# Density and mean nearest-neighbour distance across a set of crystals that contain ruthenium

Calculated values of density and mean nearest-neighbour distance for 15 crystals that contain ruthenium are collected in the table. The calculations used PBEsol in GPAW 26.7.0. Unlike the other columns, the mean atomic mass comes from the formula, not from the calculations. These calculations say nothing about whether each crystal can be made, and a few exist only on paper.

```
crystal         structure  mean atomic mass (u)  density (g/cm³)  mean nearest-neighbour distance (Å)
Pt3Ru                Imm2                   172            19.42                                 2.72
Hf3Ru3BiAs2            P3                   133            12.93                                 2.61
ZrRuSb       half-Heusler                   105             8.50                                 2.71
RhRu5                C2/m                   101            12.57                                 2.64
RuMo7               Im-3m                    97            10.62                                 2.70
LuRuB               P-62m                    96            11.60                                 2.45
CuRu            CsCl type                    82            10.99                                 2.53
Ga2Ru                Fddd                    80             9.54                                 2.56
NiRu                 Pmm2                    80            11.10                                 2.50
NbRuB               P-62m                    68             9.43                                 2.34
Ba2TaRuO6           Fm-3m                    65             8.27                                 2.17
Al2CuRu            P4/mmm                    55             6.91                                 2.57
CaRu2PbO6           I-42m                    55             7.79                                 2.07
Al2CoRu           Heusler                    53             7.19                                 2.52
Ce2AlRuO6          P4/mmm                    50             7.52                                 2.03
```

The density is highest for Pt3Ru (19.42 g/cm³) and lowest for Al2CuRu (6.91 g/cm³). On the whole, the crystals with a higher density are also those with a higher mean atomic mass, with some exceptions. NiRu runs against this: its density is higher than that of ZrRuSb (11.10 g/cm³ against 8.50 g/cm³), yet its mean atomic mass, 80 u, is lower than the 105 u of ZrRuSb. Why is ZrRuSb less dense than NiRu despite its heavier atoms? Its volume per atom is 20.441 Å³, against 11.947 Å³ for NiRu, and since density is mean atomic mass over volume per atom, this larger volume is the reason. The 3 crystals that contain aluminium have a mean density of 7.21 g/cm³, the others one of 11.06 g/cm³.